Each row of the table is one of 9 point defects in crystals that contain vanadium. The columns hold change in volume per atom and density of states near the Fermi level. These were obtained from calculations with r2SCAN in VASP.

```
crystal    crystal structure                      defect  change in volume (%)  DOS within 0.4 eV of the Fermi level (states/eV per atom)
Hf2Ta2VC5                R3m                       20% N                  −1.0                                                       0.29
Nb3VN4                 P-6m2                     6.25% C                   0.2                                                       0.29
VB2                   P6/mmm                       25% W                   3.5                                                       0.39
Ta3VW2N6                Pmm2                     8.33% O                   0.4                                                       0.39
Ti2NbVSi8               Pmm2                    6.25% Ge                   0.8                                                       0.40
HfVSi                 P4/nmm                      25% Zr                   0.8                                                       0.45
V5SiB2                I4/mcm                      10% Nb                   3.4                                                       0.46
VZn3              Cu3Au type  In-doped, cell of 32 atoms                   1.8                                                       0.46
ZrV2CN2                 P3m1                       25% S                   9.2                                                       0.64
```

As a rule, the change in volume per atom is larger in crystals whose density of states near the Fermi level is higher. Compare HfVSi with 25% Zr with VB2 with 25% W. The density of states near the Fermi level is 0.45 states/eV per atom for HfVSi with 25% Zr and 0.39 states/eV per atom for VB2 with 25% W, so it is higher for HfVSi with 25% Zr. The change in volume per atom is 0.8 % for HfVSi with 25% Zr and 3.5 % for VB2 with 25% W, which is smaller for HfVSi with 25% Zr.